Calculated effective electron mass and minimum direct gap for crystals that contain oxygen

The table lists the effective electron mass and minimum direct gap of 13 crystals that contain oxygen, calculated with PBE in CP2K. The calculations use geometries relaxed earlier with r2SCAN.

<table>
<tr><th>crystal</th><th>structure</th><th>electron mass (mₑ)</th><th>minimum direct gap (eV)</th></tr>
<tr><td>TiRuO3</td><td>R3c</td><td>1.358</td><td>0.46</td></tr>
<tr><td>HfSiGe2Sn4O16</td><td>Fmmm</td><td>0.231</td><td>1.28</td></tr>
<tr><td>SnO2</td><td>Fd-3m</td><td>0.257</td><td>1.62</td></tr>
<tr><td>SrTi2SnO6</td><td>P4/mmm</td><td>0.602</td><td>1.65</td></tr>
<tr><td>MgZnO2</td><td>R-3m</td><td>0.279</td><td>2.22</td></tr>
<tr><td>V2Zn3O8</td><td>Cmce</td><td>2.976</td><td>2.77</td></tr>
<tr><td>KSbO3</td><td>R-3</td><td>0.444</td><td>3.13</td></tr>
<tr><td>ZrTeH2O6</td><td>R-3</td><td>1.054</td><td>3.18</td></tr>
<tr><td>Ca2OF2</td><td>Cmmm</td><td>0.633</td><td>3.38</td></tr>
<tr><td>GeO2</td><td>P6_222</td><td>0.386</td><td>3.41</td></tr>
<tr><td>BaSrZrHfO6</td><td>F-43m</td><td>0.474</td><td>3.41</td></tr>
<tr><td>SrZr2PbO6</td><td>I-42m</td><td>0.485</td><td>3.45</td></tr>
<tr><td>SiGeO4</td><td>P321</td><td>0.586</td><td>3.96</td></tr>
</table>

The minimum direct gap and the effective electron mass show no clear relation in this table. Of the crystals in the table, V2Zn3O8 has the largest effective electron mass, at 2.976 mₑ, and HfSiGe2Sn4O16 has the smallest effective electron mass, at 0.231 mₑ.